### Electronic permittivity, minimum optical phonon frequency, birefringence and volume per atom: crystals of space group P-4m2

Each of the 12 crystals of space group P-4m2 in this table has its electronic permittivity, minimum optical phonon frequency, birefringence and volume per atom given, calculated with PBEsol in VASP 6.6.1.

```
crystal     electronic relative permittivity  min. optical phonon at Γ (cm⁻¹)  birefringence, extraordinary less ordinary index  volume per atom (Å³)
GaBN2                                   5.46                              337                                            0.0713                 8.358
YAlN2                                   6.45                              238                                            0.0823                13.864
ScAl2Ga3N6                              5.72                               93                                            0.0042                11.514
ZnBeTe2                                 8.23                               73                                            0.0108                24.941
ZrHfSi2O8                               4.01                               68                                            0.0475                11.314
ZrHfGe2O8                               4.32                               57                                            0.0166                12.348
HfSnO4                                  5.25                               37                                           -0.0636                11.183
HfTiN2F2                                7.93                               22                                           -0.1869                10.467
ScTaO4                                  6.13                             -125                                           -0.2826                10.423
HfTiO4                                  6.74                             -135                                           -0.3030                10.242
Hf3TiO8                                 5.96                             -162                                           -0.2199                10.524
Zr3TiO8                                 6.31                             -175                                           -0.2355                10.760
```

Crystals with a higher minimum optical phonon frequency mostly have a higher birefringence too. Compare ScAl2Ga3N6 and ZrHfSi2O8. The minimum optical phonon frequency of ScAl2Ga3N6 is higher, 93 cm⁻¹ against 68 cm⁻¹, but its birefringence is lower: 0.0042 against 0.0475. The minimum optical phonon frequency ranges from -175 cm⁻¹ for Zr3TiO8 up to 337 cm⁻¹ for GaBN2.

One thing to read off this table: a negative frequency here is an imaginary frequency written with a minus sign. Where one appears, the structure is not stable in this form.